### Maximum atomic spin moment and maximum gap near the Fermi level of point defects in crystals that contain fluorine

For 12 point defects in crystals that contain fluorine, we calculated the maximum atomic spin moment and maximum gap near the Fermi level. The calculations used PBEsol and were carried out in VASP.

```
crystal	crystal structure	defect	max. spin moment of an atom (μB)	max. gap near the Fermi level (eV)
LiMnF3	R-3	Ni-doped, cell of 40 atoms	4.5	0.9
CsRbMnF6	F-43m	Sb-doped, cell of 36 atoms	3.0	2.3
NiF2	rutile	Ni vacancy, cell of 23 atoms	1.6	1.0
LiNbF6	R-3	Mo-doped, cell of 32 atoms	0.8	4.1
RhF3	R-3c	Rh vacancy, cell of 31 atoms	0.6	0.3
MgF2	P4_2/mnm	Se-doped, −1% biaxial strain in the (001) plane, cell of 24 atoms	0.5	3.1
BaSrIClF2	Pm	25% Te	0.4	2.9
TlPF6	R-3m	Pb-doped, −1% biaxial strain in the (0001) plane, cell of 32 atoms	0.4	4.7
InF3	R-3c	Pb-doped, −1.5% biaxial strain in the (0001) plane, cell of 32 atoms	0.3	2.2
RbBF4	Cmcm	F vacancy (site 2 of 2), cell of 35 atoms	0.3	5.1
AlF3	Cmcm	Cd-doped, cell of 24 atoms	0.2	6.5
LiF	rock salt	Li interstitial, cell of 33 atoms	0.0	7.5
```

In most cases, the crystals with the larger maximum gap near the Fermi level show the smaller maximum atomic spin moment. Mo-doped LiNbF6 and Pb-doped InF3 break the pattern. The maximum gap near the Fermi level of Mo-doped LiNbF6, 4.1 eV, is larger than the 2.2 eV of Pb-doped InF3. Even so, its maximum atomic spin moment is larger: 0.8 μB against 0.3 μB. The Li interstitial in LiF has the largest maximum gap near the Fermi level in the table. The smallest belongs to the Rh vacancy in RhF3.